Using SIESTA with optB88-vdW, we computed band gap and effective hole mass for 11 crystals that contain oxygen. The values follow. Prior to these runs, each structure was relaxed with PBE. Whether every one of these crystals can be made is not shown by such calculations. Some exist only on paper.

```
crystal	structure	band gap (eV)	hole mass (mₑ)
SiSn3O8	P2/m	0.904	1.70
SiGeSn2O8	P2/m	0.930	1.48
Zr2SiGeO8	Cmmm	1.125	1.77
K2TaNbO6	P4mm	1.469	1.50
SiGe3O8	P2/m	1.604	1.36
Ti3Bi4O12	C2/m	1.740	1.63
WMoPb2O8	I-4	2.933	1.56
La2ScAlO6	P4/mmm	2.990	0.78
NaLiTaNbO6	R3	3.130	2.45
Sc2AsPO8	I-4m2	3.658	3.07
Al2O3	R-3c	6.037	1.23
```

Al2O3 shows the largest band gap here (6.037 eV), while SiSn3O8 shows the smallest (0.904 eV). Across these crystals, the effective hole mass says little about the band gap. Averaged over the 4 crystals that contain silicon, the band gap is 1.141 eV. For the rest it is 3.137 eV.